**Calculated maximum atomic spin moment and density of states near the Fermi level of point defects in crystals that contain silver**

Listed: maximum atomic spin moment and density of states near the Fermi level of 9 point defects in crystals that contain silver, computed with PBEsol in VASP 6.6.1.

| crystal | crystal structure | defect | max. spin moment of an atom (μB) | DOS within 0.4 eV of the Fermi level (states/eV per atom) |
|---|---|---|---|---|
| InAgS2 | P3m1 | Ti-doped, cell of 36 atoms | 0.24 | 0.251 |
| VTlAgF6 | F-43m | Tl vacancy, cell of 35 atoms | 0.74 | 0.486 |
| Co3Ag3Sb2 | P4mm | 25% Sn | 1.56 | 0.895 |
| TaCr3Ag2S8 | R-3m | Ag-on-S antisite (next to 1 Ag, 2 Cr and 1 Ta), cell of 28 atoms | 2.85 | 0.256 |
| Fe2Co3Ag3 | P4mm | 12.5% Ni | 2.88 | 0.852 |
| Cr4InAgSe8 | F-43m | Ag-on-Se antisite (next to 3 Cr and 1 In), cell of 28 atoms | 2.98 | 0.187 |
| CoCuAg | P3m1 | 25% Mn | 3.43 | 0.798 |
| InAgSe2 | P4/nmm | Mn-doped, cell of 32 atoms | 3.84 | 0.296 |
| Cu7Ag2Au3 | P-4m2 | 14.3% Mn | 3.88 | 0.357 |

In this table, the density of states near the Fermi level does not follow the maximum atomic spin moment in any clear way.